Here are 9 crystals of space group I-42d with their band gaps. The values were calculated with TASK, using GPAW 26.7.0. The crystal structures themselves had been relaxed beforehand with a different method, PBEsol. Only the mean atomic mass is not a calculated value here. It is taken from the formula of each crystal.

| crystal | band gap (eV) | mean atomic mass (u) |
|---|---|---|
| CuInS2 | 0.9 | 61 |
| LiInSe2 | 3.0 | 70 |
| CdGeAs2 | 0.5 | 84 |
| SiSe2 | 3.5 | 62 |
| AlCuS2 | 2.7 | 39 |
| CuBS2 | 2.3 | 35 |
| AlAgO2 | 1.8 | 42 |
| GaCuS2 | 1.9 | 49 |
| GeSe2 | 2.2 | 77 |

In this table the band gap and the mean atomic mass show no clear relation to each other. Among the 3 crystals that contain selenium, the band gap averages 2.9 eV, while the other crystals average 1.7 eV.